### Sheets that contain cadmium: layer spacing, minimum direct gap, electron affinity and mean nearest-neighbour distance

This table lists 10 sheets that contain cadmium. For each one it gives the layer spacing, minimum direct gap, electron affinity and mean nearest-neighbour distance. All values were calculated with r2SCAN+D3(BJ) in VASP.

| crystal | form | layer spacing (Å) | minimum direct gap (eV) | electron affinity (eV) | mean nearest-neighbour distance (Å) |
|---|---|---|---|---|---|
| CdI2 | 3 layers | 6.95 | 2.94 | 3.83 | 3.002 |
| CdPSe3 | 2 layers | 6.77 | 2.08 | 4.15 | 2.316 |
| CdBr2 | 3 layers | 6.34 | 3.62 | 3.96 | 2.788 |
| MgCd2Cl6 | 3 layers | 5.88 | 4.64 | 3.70 | 2.539 |
| CdCl2 | parallel, Cl over Cd | 5.89 | 4.46 | 3.89 | 2.643 |
| Cd2I3Cl | 2 layers | 6.89 | 2.54 | 4.09 | 2.871 |
| Cd3Br4Cl2 | 2 layers | 6.25 | 3.92 | 3.85 | 2.710 |
| CdGeBr6 | 2 layers | 6.16 | 1.86 | 5.42 | 2.532 |
| CdMoTeO6 | 2 layers | 9.06 | 3.57 | 4.84 | 1.863 |
| ZnCdBr2Cl2 | 2 layers | 6.12 | 4.09 | 3.55 | 2.553 |

For the electron affinity, the two ends are CdGeBr6 at 5.42 eV and ZnCdBr2Cl2 at 3.55 eV. Now compare the electron affinity with the minimum direct gap. A larger electron affinity mostly comes with a smaller minimum direct gap. The trend isn't perfect. Compare CdBr2 with CdI2. Electron affinity: 3.96 eV and 3.83 eV. Minimum direct gap: 3.62 eV and 2.94 eV. So CdBr2 has the larger electron affinity, but its minimum direct gap is larger. Mean electron affinity: 3.82 eV for the 5 crystals that contain chlorine, 4.44 eV for the others. Compare CdI2 and CdCl2. The electron affinity is almost the same, 3.83 eV and 3.89 eV. The minimum direct gap isn't: 2.94 eV against 4.46 eV.